### Films that contain niobium: surface energy and work function

The table below lists the calculated surface energy and work function of 9 films that contain niobium, obtained with r2SCAN in the unnamed plane-wave code.

| crystal | crystal structure | film | surface energy (J/m²) | work function (eV) |
|---|---|---|---|---|
| TaNb3S8(100) | Cmmm | 4.2 Å | 0.8 | 5.5 |
| NbP(110) | I4_1md | 4.7 Å | 2.1 | 4.6 |
| NbAl3(100) | I4/mmm | 3.8 Å | 2.2 | 4.2 |
| Nb7Ru(100) | I4/mmm | 11.4 Å | 2.4 | 4.4 |
| NbVC2(11-20) | P-6m2 | 4.4 Å | 2.6 | 3.8 |
| Nb5W2(100) | I4/mmm | 4.8 Å | 2.9 | 3.5 |
| Nb4C3(11-20) | R-3m | 6.2 Å | 3.3 | 3.6 |
| TaNb2N3(11-20) | P-6m2 | 4.4 Å | 3.3 | 4.1 |
| Ta2NbC3(001) | Immm | 18.9 Å | 3.5 | 4.1 |

- The work function ranges from 3.5 eV for Nb5W2(100) up to 5.5 eV for TaNb3S8(100).
- As a rule, though not without exceptions, a larger work function goes with a lower surface energy in this table.
- Ta2NbC3(001) runs against this trend. Its work function is larger than that of Nb5W2(100) (4.1 eV against 3.5 eV), yet its surface energy is higher (3.5 J/m² against 2.9 J/m²).